Here we look at 6 crystals of the CdI2 type. For each one the table gives lattice parameter c, maximum zone-centre phonon frequency without LO shift, minimum optical phonon frequency and volume per atom, calculated with HSE06+D3 using VASP.

```
crystal  c (Å)  max. phonon at Γ, no LO shift (cm⁻¹)  min. optical phonon at Γ (cm⁻¹)  volume per atom (Å³)
HfS2     6.023                                   336                              159                22.732
PtS2     5.170                                   352                              327                18.457
HfSe2    6.333                                   228                              105                25.532
SnSe2    6.352                                   259                              118                26.668
SiS2     5.969                                   595                              242                18.291
SnS2     6.079                                   354                              206                23.359
```

- Of all the crystals here, SnSe2 has the largest volume per atom, with 26.668 Å³. The smallest volume per atom is found for SiS2, with 18.291 Å³.
- For most crystals here, the lattice parameter c and the volume per atom change in the same direction. A larger lattice parameter c usually comes with a larger volume per atom.
- SiS2 and PtS2 go against this tendency. SiS2 has the larger lattice parameter c of the two (5.969 Å and 5.170 Å), but its volume per atom of 18.291 Å³ is smaller than that of PtS2, which is 18.457 Å³.